# Computed density, mean nearest-neighbour distance and formation energy for crystals of space group Imm2

This table gives calculated values, not measured ones: the density, mean nearest-neighbour distance and formation energy of 12 crystals of space group Imm2, obtained with HSE06 in VASP. The mean atomic mass column derives from the formula of each crystal, not from the calculations.

```
crystal     density (g/cm³)  mean nearest-neighbour distance (Å)  formation energy (eV/atom)  mean atomic mass (u)
BaSr3Ni4O8              5.5                               2.0477                     -2.0745                    48
Ba3SrNi4O8              5.8                               2.0675                     -2.0718                    54
Ga2BP3                  4.0                               2.1089                     -0.3582                    41
Al2BP3                  2.5                               2.1160                     -0.4767                    26
AlGaTeS2                3.7                               2.3438                     -0.8384                    58
AlGa2As2P               4.4                               2.3996                     -0.5428                    58
Al2Ga3As5               4.6                               2.4567                     -0.5379                    64
Ga3In2As5               5.4                               2.4899                     -0.4146                    81
Li2SiTe3                4.0                               2.5654                     -0.6120                    71
TaNbAs2                10.3                               2.5995                     -0.8108                   106
Li2GeTe3                4.3                               2.6161                     -0.5969                    78
Li2SnTe3                4.4                               2.7313                     -0.6788                    86
```

Li2SnTe3 has the largest mean nearest-neighbour distance in the table, at 2.7313 Å, and BaSr3Ni4O8 the smallest, at 2.0477 Å. The table shows a tendency for the mean atomic mass to increase along with the mean nearest-neighbour distance. The tendency does not hold between Al2BP3 and BaSr3Ni4O8: the mean nearest-neighbour distance is 2.1160 Å for Al2BP3 and 2.0477 Å for BaSr3Ni4O8, but the mean atomic mass is 26 u for Al2BP3 and 48 u for BaSr3Ni4O8, so Al2BP3 has the lower mean atomic mass. In the series Li2SiTe3 2.5654 Å, Li2GeTe3 2.6161 Å, Li2SnTe3 2.7313 Å, one element moves down its group from entry to entry, and the mean nearest-neighbour distance increases every time.